**Table of band gap, ionisation energy and electron affinity for films that contain aluminium**

The table lists the band gap, ionisation energy and electron affinity of 13 films that contain aluminium, which we calculate with SCAN in VASP. All structures have already been relaxed with PBE, and we use them as they are.

\begin{tabular}{lrrrrr}
\hline
crystal & crystal structure & film & band gap (eV) & ionisation energy (eV) & electron affinity (eV) \\
\hline
NaAlO2(010) & Pna2\_1 & 3.5 Å & 3.05 & 5.6 & 2.527 \\
LaLu2AlO6(11-20) & – & 8 Å, Al at the surface & 4.18 & 7.1 & 2.869 \\
MgAlGaO4(11-20) & R3m & 7.9 Å & 2.84 & 6.1 & 3.247 \\
Sc3AlN4(11-20) & R-3m & 4.7 Å & 0.26 & 3.5 & 3.258 \\
Al4GaP5(11-20) & R3m & 3.9 Å & 2.50 & 6.2 & 3.725 \\
Al2PN(11-20) & P3m1 & 5.2 Å & 1.80 & 5.6 & 3.811 \\
AlInBiSb(11-20) & R3m & 4.6 Å & 1.10 & 4.9 & 3.831 \\
InAlSb2(11-20) & R3m & 9.1 Å & 0.98 & 4.9 & 3.950 \\
AlInSbAs(11-20) & R3m & 8.8 Å & 1.12 & 5.1 & 4.013 \\
Al2Ga3As3P2(11-20) & R3m & 8.0 Å & 1.38 & 5.5 & 4.088 \\
AlGaInAs3(11-20) & P3m1 & 10.4 Å & 1.11 & 5.2 & 4.125 \\
Al2InAs3(010) & Imm2 & 12.4 Å & 1.12 & 5.4 & 4.231 \\
Al2AsP(11-20) & R3m & 6.0 Å & 0.55 & 5.7 & 5.120 \\
\hline
\end{tabular}

The ionisation energy tends to rise with the band gap: where the band gap is larger, the ionisation energy is mostly higher too. AlInSbAs(11-20) and Al2AsP(11-20) go against this tendency. The band gap of AlInSbAs(11-20) is larger (1.12 eV against 0.55 eV), yet its ionisation energy is lower (5.1 eV against 5.7 eV).